## Density, mean nearest-neighbour distance and maximum atomic spin moment of crystals that contain osmium

This table reports the density, mean nearest-neighbour distance and maximum atomic spin moment of 11 crystals that contain osmium, calculated with r2SCAN using the unnamed plane-wave code. No calculation is involved in the mean atomic mass, which follows from the composition given by the formula.

```
crystal     structure  density (g/cm³)  mean nearest-neighbour distance (Å)  max. spin moment of an atom (μB)  mean atomic mass (u)
Cs2OsBr6        Fm-3m              5.0                               2.7917                               1.3                   104
Tl2OsBr6        Fm-3m              6.5                               2.7406                               1.2                   120
Na2OsBr6        Fm-3m              4.5                               2.7295                               1.2                    80
Ta4Fe2IrOs       R-3m             16.4                               2.7018                               2.1                   152
EuOs4Sb12        Im-3              9.6                               2.6924                               6.9                   140
Al4FeOs        Pmc2_1              7.2                               2.5300                               1.6                    59
Ba2GaOsO6       Fm-3m              8.2                               2.1568                               1.4                    63
KCa2OsO6        Fm-3m              4.6                               2.1298                               0.4                    41
Sr2GaOsO6       Fm-3m              7.4                               2.1179                               1.4                    53
Ca2GaOsO6       Fm-3m              6.3                               2.0878                               1.3                    44
SrMnOsO4         I4mm              7.4                               1.9975                               4.0                    57
```

Across the table, the maximum atomic spin moment ranges from 0.4 μB for KCa2OsO6 to 6.9 μB for EuOs4Sb12. In most cases, a larger maximum atomic spin moment goes together with a higher density. This does not hold for Cs2OsBr6 compared with Tl2OsBr6. With a larger maximum atomic spin moment, 1.3 μB versus 1.2 μB, Cs2OsBr6 nonetheless has a lower density, 5.0 g/cm³ versus 6.5 g/cm³.